SIESTA 5.4.2 calculations with PBE give the work function, density of states near the Fermi level and surface energy of the 18 films with (110) faces listed here.

```json
[
  {"crystal": "InTe(110)", "crystal structure": "rock salt", "film": "11.1 Å", "work function (eV)": 4.342, "DOS within 0.2 eV of the Fermi level (states/eV per atom)": 0.52, "surface energy (J/m²)": 0.33},
  {"crystal": "In(110)", "crystal structure": "bcc", "film": "16.2 Å", "work function (eV)": 3.671, "DOS within 0.2 eV of the Fermi level (states/eV per atom)": 0.56, "surface energy (J/m²)": 0.35},
  {"crystal": "In2Au(110)", "crystal structure": "antifluorite", "film": "11.8 Å", "work function (eV)": 4.017, "DOS within 0.2 eV of the Fermi level (states/eV per atom)": 0.40, "surface energy (J/m²)": 0.59},
  {"crystal": "Fe3C2(110)", "crystal structure": "I4/mmm", "film": "8.0 Å", "work function (eV)": 4.737, "DOS within 0.2 eV of the Fermi level (states/eV per atom)": 0.67, "surface energy (J/m²)": 0.71},
  {"crystal": "NiRuGe2(110)", "crystal structure": "P4/mmm", "film": "8.6 Å", "work function (eV)": 4.464, "DOS within 0.2 eV of the Fermi level (states/eV per atom)": 0.67, "surface energy (J/m²)": 0.76},
  {"crystal": "Mg2Zn(110)", "crystal structure": "C2/c", "film": "8.6 Å", "work function (eV)": 2.898, "DOS within 0.2 eV of the Fermi level (states/eV per atom)": 0.46, "surface energy (J/m²)": 0.99},
  {"crystal": "AlPd(110)", "crystal structure": "CsCl type", "film": "10.8 Å", "work function (eV)": 4.582, "DOS within 0.2 eV of the Fermi level (states/eV per atom)": 0.34, "surface energy (J/m²)": 1.26},
  {"crystal": "CrAu4(110)", "crystal structure": "I4/m", "film": "13.8 Å", "work function (eV)": 4.571, "DOS within 0.2 eV of the Fermi level (states/eV per atom)": 0.41, "surface energy (J/m²)": 1.34},
  {"crystal": "MnGa(110)", "crystal structure": "P4/mmm", "film": "11.5 Å", "work function (eV)": 4.364, "DOS within 0.2 eV of the Fermi level (states/eV per atom)": 0.62, "surface energy (J/m²)": 1.41},
  {"crystal": "NbVC2(110)", "crystal structure": "P4/mmm", "film": "4.4 Å", "work function (eV)": 3.434, "DOS within 0.2 eV of the Fermi level (states/eV per atom)": 0.47, "surface energy (J/m²)": 1.51},
  {"crystal": "MgRh(110)", "crystal structure": "CsCl type", "film": "8.8 Å", "work function (eV)": 3.887, "DOS within 0.2 eV of the Fermi level (states/eV per atom)": 0.96, "surface energy (J/m²)": 1.63},
  {"crystal": "TiAl(110)", "crystal structure": "P4/mmm", "film": "8.0 Å", "work function (eV)": 3.721, "DOS within 0.2 eV of the Fermi level (states/eV per atom)": 1.10, "surface energy (J/m²)": 1.74},
  {"crystal": "Ni2Si(110)", "crystal structure": "antifluorite", "film": "13.2 Å", "work function (eV)": 4.665, "DOS within 0.2 eV of the Fermi level (states/eV per atom)": 0.58, "surface energy (J/m²)": 1.74},
  {"crystal": "NbMnN(110)", "crystal structure": "I4_1md", "film": "6.0 Å", "work function (eV)": 3.125, "DOS within 0.2 eV of the Fermi level (states/eV per atom)": 0.70, "surface energy (J/m²)": 2.09},
  {"crystal": "Ta(110)", "crystal structure": "bcc", "film": "16.3 Å", "work function (eV)": 4.282, "DOS within 0.2 eV of the Fermi level (states/eV per atom)": 1.32, "surface energy (J/m²)": 2.57},
  {"crystal": "Ti3Co2NiSi3(110)", "crystal structure": "Amm2", "film": "5.2 Å", "work function (eV)": 3.789, "DOS within 0.2 eV of the Fermi level (states/eV per atom)": 0.98, "surface energy (J/m²)": 2.70},
  {"crystal": "WMo6(110)", "crystal structure": "C2/m", "film": "13.0 Å", "work function (eV)": 3.901, "DOS within 0.2 eV of the Fermi level (states/eV per atom)": 0.77, "surface energy (J/m²)": 3.16},
  {"crystal": "IrRu(110)", "crystal structure": "P4/mmm", "film": "3.8 Å", "work function (eV)": 4.823, "DOS within 0.2 eV of the Fermi level (states/eV per atom)": 1.89, "surface energy (J/m²)": 3.30}
]
```

A higher surface energy tends to go with a higher density of states near the Fermi level. Compared with Fe3C2(110), NbVC2(110) has a higher surface energy, 1.51 J/m² against 0.71 J/m², but a lower density of states near the Fermi level, 0.47 states/eV per atom against 0.67 states/eV per atom. The density of states near the Fermi level ranges from 0.34 states/eV per atom for AlPd(110) to 1.89 states/eV per atom for IrRu(110).